### Computed lattice parameter c and elastic constant C11 of crystals with the wurtzite structure

Listed below are 6 crystals with the wurtzite structure with their lattice parameter c and elastic constant C11, all calculated with CHGNet 0.3.0 in the chgnet package.

| crystal | c (Å) | C11 (GPa) |
|---|---|---|
| MgS | 6.5267 | 57 |
| AlAs | 6.7161 | 67 |
| AlSb | 7.2809 | 66 |
| CdO | 5.8844 | 111 |
| CuCl | 6.2793 | 80 |
| GaN | 5.2068 | 320 |

Sorting by lattice parameter c shows a tendency: the larger the lattice parameter c, the lower the elastic constant C11, with some departures. For AlAs (lattice parameter c 6.7161 Å, elastic constant C11 67 GPa) and MgS (lattice parameter c 6.5267 Å, elastic constant C11 57 GPa), the tendency fails: the larger lattice parameter c belongs to AlAs, yet its elastic constant C11 is higher. Among all entries, GaN shows the highest elastic constant C11 (320 GPa) and MgS the lowest (57 GPa).